A comparison of formation energy and bulk modulus across crystals that contain aluminium

This section turns to 10 crystals that contain aluminium, whose formation energy and bulk modulus were computed with PBEsol as implemented in VASP 6.6.1 and are listed in the table that follows. These results say nothing about whether each crystal can be made in practice, and some of the structures considered are purely hypothetical.

```
crystal             formation energy (eV/atom)  bulk modulus (GPa)
AlGaIn2N4 (P3m1)                       -0.4553              158.31
TiAlAu (P6_3/mmc)                      -0.5462              144.69
Al2CuRh (Heusler)                      -0.6306              170.25
Al5Co (P2/m)                           -0.1346              111.19
Al2Ga3InN6 (R3)                        -0.8019              181.90
Ba3Al3Si2GeH3 (R3)                     -0.5206               52.62
Al2GaSb2N (Cm)                         -0.2190               73.67
AlInO3 (R-3c)                          -2.3281              196.68
Al2O3 (C2/m)                           -3.1106              193.46
Al6SbAs3P2 (P31m)                      -0.4110               73.26
```

As a rough tendency, rather than a strict rule, the formation energy is lower for those crystals whose bulk modulus is higher. An exception can be seen in Al5Co compared with Ba3Al3Si2GeH3, since Al5Co has a higher bulk modulus (111.19 GPa as opposed to 52.62 GPa) but a higher formation energy (-0.1346 eV/atom as opposed to -0.5206 eV/atom).